**Calculated formation energy, density of states near the Fermi level and Fermi velocity of crystals that contain copper**

I have now computed formation energy, density of states near the Fermi level and Fermi velocity for 7 crystals that contain copper with PBE, running Quantum ESPRESSO 7.5, and the results are collected in the following table. The mean atomic mass column is taken from the formulas and not from any of the runs.

| crystal | structure | formation energy (eV/atom) | DOS within 0.2 eV of the Fermi level (states/eV per atom) | mean Fermi velocity (×10⁵ m/s) | mean atomic mass (u) |
|---|---|---|---|---|---|
| ZnCuSeS | P3m1 | -0.434 | 0.5 | 3.85 | 59.99 |
| CuPbSO | Pmmm | -0.309 | 0.4 | 4.88 | 79.70 |
| TiAl2Cu | Imm2 | -0.189 | 0.9 | 3.29 | 41.34 |
| InCuPCl | P-6m2 | 0.068 | 0.6 | 4.40 | 61.20 |
| TaCu | P4/nmm | 0.133 | 0.9 | 3.17 | 122.25 |
| TiNbCu2 | Pmm2 | 0.137 | 0.7 | 3.75 | 66.97 |
| Cu2NCl | P-4m2 | 0.312 | 0.5 | 3.53 | 44.14 |

I see a general tendency for a higher Fermi velocity to go with a lower density of states near the Fermi level. The trend does not hold for InCuPCl and Cu2NCl. Although the Fermi velocity of InCuPCl is higher (4.40 ×10⁵ m/s compared with 3.53 ×10⁵ m/s), its density of states near the Fermi level of 0.6 states/eV per atom is higher than the 0.5 states/eV per atom of Cu2NCl. Whether all of these crystals can actually be made is not shown by calculations like these, and some of them exist only on paper.